Transverse speed of sound and Young's modulus of crystals that contain hafnium

Below are 12 crystals that contain hafnium. For each, the table gives transverse speed of sound and Young's modulus as calculated with MACE-MPA-0 in MACE 0.3.16.

```
crystal,structure,transverse speed of sound (km/s),Young's modulus (GPa)
HfTiS4,Cmmm,2.5,77.57
Hf8O13,R-3,1.9,92.76
Hf2W,Fmmm,1.5,99.53
HfTa2ZnO8,P2,2.7,164.52
HfTiTa2Si4,R3m,2.9,175.30
Hf5SnN8,R-3m,2.7,190.65
Ba3HfSn2O9,Cmmm,3.4,215.11
BaSrHfTiO6,F-43m,3.8,244.60
Hf2NbCr2N5,R3m,3.3,286.25
ZrHf3AsC3,Pmmm,3.4,306.88
ZrHfTiN3,Imm2,3.8,332.50
Zr3Hf2C5,R-3m,4.7,468.91
```

Young's modulus ranges from 77.57 GPa for HfTiS4 to 468.91 GPa for Zr3Hf2C5. There is a tendency here. Crystals with a higher Young's modulus usually have a higher transverse speed of sound.

An example that breaks the trend is Hf2W, whose Young's modulus of 99.53 GPa is higher than the 77.57 GPa of HfTiS4, but whose transverse speed of sound of 1.5 km/s is lower than the 2.5 km/s of HfTiS4. The 3 crystals that contain zirconium have a mean Young's modulus of 369.43 GPa. The others have a mean Young's modulus of 171.81 GPa.